### Density and longitudinal speed of sound for a set of crystals that contain cobalt

This table holds calculated values of the density and longitudinal speed of sound for 7 crystals that contain cobalt. All calculations used MACE-MPA-0 and were run in MACE.

| crystal | structure | density (g/cm³) | longitudinal speed of sound (km/s) |
|---|---|---|---|
| MgCd2CoO4 | Cm | 5.3 | 4.987 |
| CoPd3Si2Ge2 | Pm | 8.2 | 5.078 |
| CoPd2Si6 | Immm | 5.4 | 5.602 |
| Fe3Co4Ni5 | P4/mmm | 8.6 | 5.861 |
| Fe2CoRh | Heusler | 8.9 | 6.086 |
| NaLiCo2O4 | P2/m | 4.8 | 6.307 |
| FeCoB2 | Cc | 7.3 | 7.935 |

Of all entries, FeCoB2 has the highest longitudinal speed of sound (7.935 km/s), while MgCd2CoO4 has the lowest (4.987 km/s). The longitudinal speed of sound does not follow the density in any clear way in this set. Averaged over the 3 crystals that contain iron, the longitudinal speed of sound is 6.627 km/s. For the rest it is 5.494 km/s.